Formation energy and volume per atom for a set of crystals of three elements

Calculations with r2SCAN, carried out in VASP, provide the formation energy and volume per atom of the 17 crystals of three elements listed in the table below.

```
crystal,structure,formation energy (eV/atom),volume per atom (Å³)
SnAs2Te4,I-4m2,0.07,30.044
Ca4SbAs,I4mm,-1.08,29.623
NaFe4Sb12,Im-3,-0.01,22.749
La4AsN3,Pm-3m,-1.31,21.757
TiSi3O8,Fmm2,-3.07,19.210
Li2AuBi,F-43m,-0.47,19.074
BaBiO3,Fm-3m,-2.01,16.758
SrCdO2,P4/mmm,-2.09,15.191
Si3GeO8,C2,-2.72,14.366
CaZrO3,P4mm,-3.51,14.199
MgSc2C2,P-3m1,-0.30,13.430
Ti3SnC2,P6_3/mmc,-0.93,13.302
Al6Cu5Pt,Pmmm,-0.34,13.210
CaCO3,Pnma,-2.45,12.488
HfTa5C6,P-3m1,-0.81,11.333
Ge3SnO8,P2,-1.82,9.865
Ta2WB6,R-3m,-0.45,9.048
```

The largest volume per atom in the table belongs to SnAs2Te4, at 30.044 Å³, while the smallest is that of Ta2WB6, at 9.048 Å³. There is no evident relation in this table between the volume per atom of a crystal and its formation energy. The 3 crystals that contain arsenic have a mean volume per atom of 27.141 Å³, against 14.587 Å³ for the remaining crystals.